Crystals that contain arsenic: estimated Vickers hardness, Poisson's ratio and maximum zone-centre phonon frequency without LO shift

Listed below are 10 crystals that contain arsenic together with their estimated Vickers hardness, Poisson's ratio and maximum zone-centre phonon frequency without LO shift. The values come from SevenNet-l3i5 calculations performed in SevenNet 0.13.0. The mean atomic mass is not a calculated result but follows directly from the chemical formula.

\begin{tabular}{lrrrrr}
\hline
crystal & structure & mean atomic mass (u) & estimated Vickers hardness (GPa) & Poisson's ratio & max. phonon at Γ, no LO shift (cm⁻¹) \\
\hline
B4AsP3 & Amm2 & 26.39 & 9.79 & 0.29 & 681.2 \\
Al3AsP2 & P3m1 & 36.30 & 5.72 & 0.30 & 414.4 \\
AlGa2As2P & Cm & 57.87 & 4.98 & 0.29 & 403.9 \\
Al4As3P & Amm2 & 45.46 & 4.95 & 0.30 & 390.1 \\
Al3Ga3SbAs5 & P3m1 & 65.54 & 4.20 & 0.30 & 354.3 \\
In2AsP & P-4m2 & 83.88 & 4.02 & 0.28 & 310.4 \\
Ga7Sb2As5 & R3m & 79.01 & 3.94 & 0.29 & 232.0 \\
In5Sb2As2P & Imm2 & 99.84 & 2.89 & 0.31 & 294.9 \\
Al2In3Sb3As2 & Imm2 & 91.35 & 2.67 & 0.33 & 302.4 \\
Al2In2Sb3As & Pmm2 & 90.48 & 2.60 & 0.33 & 289.7 \\
\hline
\end{tabular}

There is a general tendency for the mean atomic mass to decrease as the estimated Vickers hardness increases, with some departures from it. One departure concerns In5Sb2As2P and Al2In2Sb3As. The estimated Vickers hardness is 2.89 GPa for In5Sb2As2P and 2.60 GPa for Al2In2Sb3As, while the mean atomic mass is 99.84 u and 90.48 u respectively, so the mean atomic mass of In5Sb2As2P is higher despite the higher estimated Vickers hardness. The estimated Vickers hardness is highest for B4AsP3 and lowest for Al2In2Sb3As, with values of 9.79 GPa and 2.60 GPa respectively.

Whether all of these crystals can actually be made is not shown by such calculations, and some are known only on paper.